# Calculated effective hole mass, band gap and volume per atom of crystals of space group P6_3/mmc

The effective hole mass, band gap and volume per atom of 6 crystals of space group P6_3/mmc are collected here. Each value is the result of a calculation with rVV10 in the unnamed plane-wave code.

| crystal | hole mass (mₑ) | band gap (eV) | volume per atom (Å³) |
|---|---|---|---|
| WO2 | 0.44 | 1.0 | 11.75 |
| MoS2 | 0.76 | 0.8 | 18.53 |
| WS2 | 0.68 | 0.9 | 18.60 |
| MoSe2 | 0.96 | 0.8 | 21.34 |
| WSe2 | 0.89 | 0.9 | 21.38 |
| MoTe2 | 1.42 | 0.7 | 26.59 |

At one end of the effective hole mass column stands MoTe2 with 1.42 mₑ. At the other end stands WO2 with 0.44 mₑ. Crystals with a larger effective hole mass tend to have a larger volume per atom as well.

MoS2 and WS2 go against this. Although MoS2 has the larger effective hole mass of the two (0.76 mₑ and 0.68 mₑ), its volume per atom of 18.53 Å³ is smaller than the 18.60 Å³ of WS2. The mean effective hole mass is 1.05 mₑ for the 3 crystals that contain molybdenum and 0.67 mₑ for all others. Replacing one element by the next one down its group raises the effective hole mass each time: WO2 0.44 mₑ, WS2 0.68 mₑ, WSe2 0.89 mₑ.